For 10 films with (10-10) faces that contain nitrogen, the ionisation energy and minimum direct gap below were calculated with HSE06@PBE in GPAW 26.7.0. Structures: relaxed with PBE before the calculations reported here.

```
crystal            crystal structure                     film  ionisation energy (eV)  minimum direct gap (eV)
BN(10-10)                   wurtzite                   19.9 Å                    7.26                    6.229
Al5InN6(10-10)                  P31m                    9.6 Å                    6.92                    3.580
GaN(10-10)                  wurtzite                   11.2 Å                    6.54                    2.646
AlGa5N6(10-10)                  P31m                    4.8 Å                    6.40                    2.487
Al5GaN6(10-10)                  P31m                    4.7 Å                    6.27                    3.109
AlGa2In3N6(10-10)               P31m                   15.2 Å                    6.03                    1.620
AlIn5N6(10-10)                  P31m                   15.8 Å                    6.00                    1.233
AlN(10-10)                  P6_3/mmc                    5.7 Å                    5.84                    2.898
Ga3InN4(10-10)                     –  11 Å, In at the surface                    5.60                    1.385
In2AsN(10-10)                      –    8 Å, N at the surface                    5.13                    0.900
```

At 7.26 eV, the ionisation energy of BN(10-10) is the highest. At 5.13 eV, that of In2AsN(10-10) is the lowest. Crystals with a larger minimum direct gap mostly have a higher ionisation energy. An exception: Al5GaN6(10-10) has a larger minimum direct gap than GaN(10-10) (3.109 eV against 2.646 eV), and still its ionisation energy of 6.27 eV is lower than that of GaN(10-10), 6.54 eV. The tendency fails for AlN(10-10) and AlGa5N6(10-10) too. With 2.898 eV against 2.487 eV, the minimum direct gap of AlN(10-10) is larger, yet its ionisation energy, 5.84 eV, is lower than the 6.40 eV found for AlGa5N6(10-10).